This table covers 18 crystals of space group Cmmm. For each crystal it gives the bulk modulus, shear modulus and volume per atom. The values come from calculations with PET-OMat-S, run in UPET.

| crystal | bulk modulus (GPa) | shear modulus (GPa) | volume per atom (Å³) |
|---|---|---|---|
| Ti3Nb2WN6 | 275 | 99.5 | 10.27 |
| HfNbCo4Si4 | 192 | 97.9 | 13.12 |
| Al6NiCu2Ru3 | 159 | 91.1 | 13.23 |
| Fe2Ni9Pt | 188 | 89.5 | 11.39 |
| SiTeO4 | 181 | 88.3 | 11.22 |
| MnFe2Co | 162 | 79.1 | 11.28 |
| TaNb3P4 | 179 | 75.0 | 16.42 |
| Al5Co2Ni3 | 163 | 73.7 | 11.87 |
| TiNi2RuSi8 | 141 | 68.2 | 14.47 |
| MnGeO4 | 201 | 65.4 | 9.72 |
| Ti2AlGa | 109 | 62.6 | 15.98 |
| NbBrN | 116 | 56.4 | 17.80 |
| Zr2InCdNi | 95 | 44.5 | 19.99 |
| HfMnGa2 | 93 | 38.3 | 16.36 |
| CaAgPt4 | 98 | 37.0 | 19.59 |
| Ni3PtSi8 | 141 | 25.1 | 14.12 |
| CaEuAl8 | 57 | 21.8 | 21.25 |
| Al2In2SbAs2P | 65 | 20.2 | 22.00 |

Where the shear modulus is higher, the bulk modulus is usually higher too. Compare Al6NiCu2Ru3 with MnGeO4. The shear modulus is higher for Al6NiCu2Ru3 (91.1 GPa against 65.4 GPa). The bulk modulus is lower for Al6NiCu2Ru3 (159 GPa against 201 GPa). This runs against the tendency. The 4 crystals that contain niobium have a mean shear modulus of 82.2 GPa. The remaining crystals have a mean of 57.5 GPa.